## Crystals of space group Cmmm and their calculated density of states near the Fermi level and formation energy

We consider 15 crystals of space group Cmmm. Their density of states near the Fermi level and formation energy, given in the table, are results of PBEsol calculations carried out in Quantum ESPRESSO 7.5.

```
crystal   DOS within 0.2 eV of the Fermi level (states/eV per atom)  formation energy (eV/atom)
AuPt3                                                         1.157                      0.0411
LaGaInCo                                                      0.918                     -0.3671
AgPt3                                                         0.881                     -0.0079
CuPt3                                                         0.827                     -0.1157
Nb2VW3                                                        0.688                     -0.0565
HfV2Si3                                                       0.602                     -0.3648
La3Pb7                                                        0.545                     -0.5427
Hf3TiB4                                                       0.537                     -0.3839
LaSn2                                                         0.523                     -0.7400
HfTiGe2                                                       0.480                     -0.5314
Al5Cu                                                         0.369                     -0.0344
Cu5Pt                                                         0.320                     -0.0867
ZrHf3N4                                                       0.296                     -1.9633
Hf4C3N                                                        0.165                     -1.3051
HfSnS4                                                        0.078                     -0.8917
```

Of the crystals in the table, AuPt3 has the highest density of states near the Fermi level, at 1.157 states/eV per atom, and HfSnS4 the lowest, at 0.078 states/eV per atom. In most cases, the crystals whose formation energy is higher are also those whose density of states near the Fermi level is higher. The tendency does not hold in every case. Compare Al5Cu and LaGaInCo: the former has the higher formation energy (-0.0344 eV/atom against -0.3671 eV/atom), but its density of states near the Fermi level is lower (0.369 states/eV per atom against 0.918 states/eV per atom). Cu5Pt and La3Pb7 provide another counterexample. With -0.0867 eV/atom against -0.5427 eV/atom, Cu5Pt has the higher formation energy of the two, but its density of states near the Fermi level, 0.320 states/eV per atom, is lower than the value of 0.545 states/eV per atom for La3Pb7. If we separate the 6 crystals that contain hafnium from the rest, we find a mean density of states near the Fermi level of 0.360 states/eV per atom for them and of 0.692 states/eV per atom for the others. Consider the series CuPt3 0.827 states/eV per atom, AgPt3 0.881 states/eV per atom, AuPt3 1.157 states/eV per atom. Only one element is exchanged, moving down a group, and the density of states near the Fermi level increases with every step.